The table below lists the mean nearest-neighbour distance, minimum optical phonon frequency, formation energy and maximum zone-centre phonon frequency without LO shift of 16 crystals of space group R-3m, all calculated with SevenNet-0 in SevenNet.

```
crystal	mean nearest-neighbour distance (Å)	min. optical phonon at Γ (cm⁻¹)	formation energy (eV/atom)	max. phonon at Γ, no LO shift (cm⁻¹)
Ge2SeS	2.7693	-134.3	-0.1703	164
Ta3Mo2	2.7651	88.0	-0.2391	161
Au2IO3	2.2248	-127.5	0.0322	461
ScAgF4	2.1782	70.0	-2.8846	447
Al4CoNi2Ru	2.4920	109.7	-0.6815	284
Zr3Mo2	2.7881	82.0	-0.0811	177
Ni4RuSi10	2.3502	33.6	-0.3926	353
TiSn3Se8	2.6527	30.3	-0.5738	200
GaIn3H12	1.8570	42.2	0.2226	1369
HfNbC2	2.2772	118.0	-0.8007	640
Al2Ru5	2.5786	51.3	-0.2140	321
Fe2Co3Pt3	2.4948	42.8	-0.1046	237
MgAg	2.8921	124.0	-0.1449	250
ZnPbSe2	2.8215	-61.3	-0.4598	157
TiSn3Te8	2.8548	19.6	-0.3301	161
Al2Tl2SO3	2.2073	-151.2	-1.8321	984
```

On the whole, maximum zone-centre phonon frequency without LO shift goes down as mean nearest-neighbour distance goes up: where the mean nearest-neighbour distance is larger, the maximum zone-centre phonon frequency without LO shift tends to be lower. Compare MgAg and Ta3Mo2: MgAg has a mean nearest-neighbour distance of 2.8921 Å and Ta3Mo2 one of 2.7651 Å, so MgAg has the larger mean nearest-neighbour distance. Its maximum zone-centre phonon frequency without LO shift is higher, though: 250 cm⁻¹ for MgAg, 161 cm⁻¹ for Ta3Mo2. MgAg has the largest mean nearest-neighbour distance in the table at 2.8921 Å, and GaIn3H12 the smallest at 1.8570 Å.

A negative number in the phonon table marks an imaginary frequency. That means the structure is not stable in this form.